For 6 crystals of space group Fmm2, the minimum direct gap and formation energy were calculated with r2SCAN+D3(BJ), using VASP, and are listed in the table. Unlike the other columns, the mean atomic mass is taken from the formula, not calculated.

| crystal | mean atomic mass (u) | minimum direct gap (eV) | formation energy (eV/atom) |
|---|---|---|---|
| AlB7N8 | 13.4 | 4.33 | −1.206 |
| ScB6N7 | 14.8 | 2.91 | −1.210 |
| Cu2WP2Cl2 | 63.4 | 1.01 | −0.160 |
| AlB7P8 | 21.9 | 0.93 | 0.052 |
| Ti4BrN4Cl3 | 36.1 | 0.92 | −1.835 |
| AlB7As8 | 43.9 | 0.85 | 0.388 |

- Of all entries, AlB7As8 shows the smallest minimum direct gap, 0.85 eV, while AlB7N8 shows the largest, 4.33 eV.
- Crystals with a larger minimum direct gap tend to have a lower mean atomic mass.
- The trend does not hold for Cu2WP2Cl2 and Ti4BrN4Cl3. Although Cu2WP2Cl2 has a larger minimum direct gap (1.01 eV versus 0.92 eV), its mean atomic mass is higher, at 63.4 u compared with 36.1 u.
- Taking only the 3 crystals that contain nitrogen, the minimum direct gap averages 2.72 eV. The remaining crystals average 0.93 eV.